**Point defects in crystals that contain silicon: calculated distance to the site's neighbours, maximum gap near the Fermi level and change in volume per atom**

For 16 point defects in crystals that contain silicon, the distance to the site's neighbours, maximum gap near the Fermi level and change in volume per atom given below were calculated with PBEsol using GPAW 26.7.0.

```
crystal    crystal structure                                                               defect  mean distance to neighbours (Å)  max. gap near the Fermi level (eV)  change in volume (%)
Si3Ge5                  P3m1                                           Sb-doped, cell of 32 atoms                           2.6167                               0.225                 1.797
Si4Ge5Sn                  Cm                                           Ga-doped, cell of 30 atoms                           2.4485                               0.252                 0.428
SiGe2                   P3m1                                           Sb-doped, cell of 36 atoms                           2.6416                               0.324                 2.185
SiGe                      Cm                                            C-doped, cell of 32 atoms                           2.0122                               0.339                −4.214
Si3Ge                    R3m  P-doped, +1.5% biaxial strain in the (0001) plane, cell of 28 atoms                           2.3510                               0.364                −0.895
Si2Ge                     Cm                                           Sn-doped, cell of 36 atoms                           2.5527                               0.418                 1.222
Si                   diamond                                           Sb-doped, cell of 54 atoms                           2.5545                               0.466                 0.809
SiGe4SnN8               C2/m                                                              6.25% C                           2.0339                               0.940                 0.892
TiSiC2                P6_3mc                                           Zr-doped, cell of 32 atoms                           2.1186                               1.047                 1.531
Zn4SiGeO8               P3m1                                            F-doped, cell of 28 atoms                           1.6736                               1.500                 3.439
SiGeO4                  Cmmm                       6.25% N, +2% biaxial strain in the (001) plane                           1.8788                               1.665                 0.521
HfSiO4              I4_1/amd                                           Pb-doped, cell of 36 atoms                           2.2505                               1.884                 1.223
Si2GeN4                   Pm                                                              6.25% S                           2.1910                               2.108                 4.878
SiC                 wurtzite                                                              5.56% N                           1.9117                               2.248                −0.385
Si3N4                  Fd-3m                                                              3.12% C                           1.8946                               2.447                 0.591
SiO2                  P3_221                                                              16.7% B                           1.4608                               5.430                −6.359
```

Among these crystals, Sb-doped Si3Ge5 has the smallest maximum gap near the Fermi level, 0.225 eV, while that of SiO2 with 16.7% B is largest, 5.430 eV. Crystals with a larger distance to the site's neighbours mostly have a smaller maximum gap near the Fermi level. The tendency does not hold for Pb-doped HfSiO4 and C-doped SiGe. Although Pb-doped HfSiO4 has the larger distance to the site's neighbours, 2.2505 Å compared with 2.0122 Å, its maximum gap near the Fermi level of 1.884 eV is larger than the 0.339 eV of C-doped SiGe. Si2GeN4 with 6.25% S and F-doped Zn4SiGeO8 form a further exception: Si2GeN4 with 6.25% S has the larger distance to the site's neighbours (2.1910 Å against 1.6736 Å), yet its maximum gap near the Fermi level of 2.108 eV is larger than the 1.500 eV of F-doped Zn4SiGeO8. Averaged over the 4 crystals that contain oxygen, the maximum gap near the Fermi level is 2.620 eV. For the remaining crystals the mean is 0.931 eV.